A comparison of effective hole mass, volume per atom and minimum direct gap in crystals that contain gallium

For each of 8 crystals that contain gallium, the effective hole mass, volume per atom and minimum direct gap given in the table were obtained from PBE+D3(BJ) calculations carried out with SIESTA. It should be kept in mind that such calculations do not show whether every one of these crystals can be synthesised. Some are known only on paper.

```
crystal             hole mass (mₑ)  volume per atom (Å³)  minimum direct gap (eV)
AlGa2P2N (Imm2)               0.23                 16.91                    0.469
Ga8As3P5 (Pm)                 0.18                 21.58                    1.050
Al2Ga2Sb3As (Fmm2)            0.11                 27.62                    0.579
Al2Ga2As3P (Cm)               0.23                 22.55                    1.099
AlGa2As3 (R3)                 0.13                 23.25                    0.685
GaBP2 (P-4m2)                 0.25                 15.70                    0.740
GaAlP2 (P-4m2)                0.28                 20.54                    1.716
Al2Ga2SbAs3 (Cm)              0.13                 24.67                    0.764
```

Of all entries, GaAlP2 has the largest effective hole mass and Al2Ga2Sb3As the smallest effective hole mass, at 0.28 mₑ and 0.11 mₑ respectively. Crystals with a larger effective hole mass tend to have a smaller volume per atom, although the trend is not without exceptions.

One departure from the trend concerns Al2Ga2As3P and Ga8As3P5. With 0.23 mₑ against 0.18 mₑ, Al2Ga2As3P has the larger effective hole mass, but its volume per atom (22.55 Å³) is larger than that of Ga8As3P5 (21.58 Å³). Averaged over the 5 crystals that contain phosphorus, the effective hole mass is 0.23 mₑ. The remaining crystals average 0.12 mₑ.